**Point defects in crystals that contain manganese: distance to the site's neighbours, maximum atomic spin moment and change in volume per atom**

In the table, 13 point defects in crystals that contain manganese are given with their distance to the site's neighbours, maximum atomic spin moment and change in volume per atom, which were obtained from PBE calculations in VASP 6.6.1.

```
crystal   crystal structure                      defect  mean distance to neighbours (Å)  max. spin moment of an atom (μB)  change in volume (%)
MnCoF4                 Cmm2  Cl-doped, cell of 24 atoms                           2.3120                              4.56                  3.88
K2MnTe2                Ibam                    12.5% Sb                           2.6733                              4.19                 -0.23
Mn2ZnSe4           I4_1/amd  Mg-doped, cell of 28 atoms                           2.5610                              3.80                  1.34
MnFe2O4            I4_1/amd  Cr-doped, cell of 28 atoms                           2.0134                              3.79                  0.05
NaMnO2                 C2/m  Ti-doped, cell of 32 atoms                           1.9778                              3.71                 -0.78
Mn3Ni8Pt             P4/mmm                    12.5% Co                           2.5300                              3.38                 -0.11
Mn2As                P4/nmm  Bi-doped, cell of 24 atoms                           2.7428                              3.15                  3.62
MnNiO3                  R-3                    12.5% Mg                           2.0657                              2.91                 -0.51
MnB2                 P6/mmm  Cl-doped, cell of 24 atoms                           2.3226                              2.81                 11.79
MnHgO3     cubic perovskite                      25% Ag                           2.7142                              2.54                 -0.98
HfMnBe24               C2/m  Ga-doped, cell of 26 atoms                           2.4799                              2.47                  3.58
MnCoSb4                P2/m  Cu-doped, cell of 24 atoms                           2.6737                              2.39                  1.34
NaMnP                P4/nmm                       25% S                           2.3093                              1.68                  0.05
```

The maximum atomic spin moment of Cl-doped MnCoF4, 4.56 μB, is the largest value in the table. At the other end, 1.68 μB is obtained for NaMnP with 25% S. Between maximum atomic spin moment and distance to the site's neighbours, no clear connection can be made out for these crystals. Mg-doped Mn2ZnSe4 and Cr-doped MnFe2O4 are almost alike in maximum atomic spin moment (3.80 μB, 3.79 μB) but clearly apart in distance to the site's neighbours (2.5610 Å, 2.0134 Å).